Calculations with WC, run in SIESTA 5.4.2, provide the band gap and volume per atom of the 13 crystals that contain fluorine below.

```
crystal     structure  band gap (eV)  volume per atom (Å³)
LiYF4          I4_1/a          7.955                 11.98
BaF2         fluorite          6.946                 19.33
Li2ZrF6         P-31m          6.733                 11.18
Rb4LiF5          R-3m          5.661                 19.32
BaCa3Cl4F4       I4mm          5.629                 18.54
Ba3CaCl4F4       I4mm          5.585                 21.56
Rb2KBiF6        Fm-3m          4.859                 21.50
KCaCO3F         P-6m2          4.635                 14.14
BiF3            Fm-3m          3.952                 11.66
CdF2           rutile          2.847                 14.95
KBiF6        P4_2/mcm          2.356                 18.11
Mg2ScSe3F       P-6m2          1.575                 18.35
ScCuNF           P3m1          0.860                 14.46
```

The table places Ba3CaCl4F4 at the top in volume per atom with 21.56 Å³ and Li2ZrF6 at the bottom with 11.18 Å³. Knowing the band gap of a crystal here says little about its volume per atom. A mean volume per atom of 19.81 Å³ holds for the 3 crystals that contain barium, against 15.56 Å³ for the rest. Band gaps calculated with WC are usually smaller than measured ones.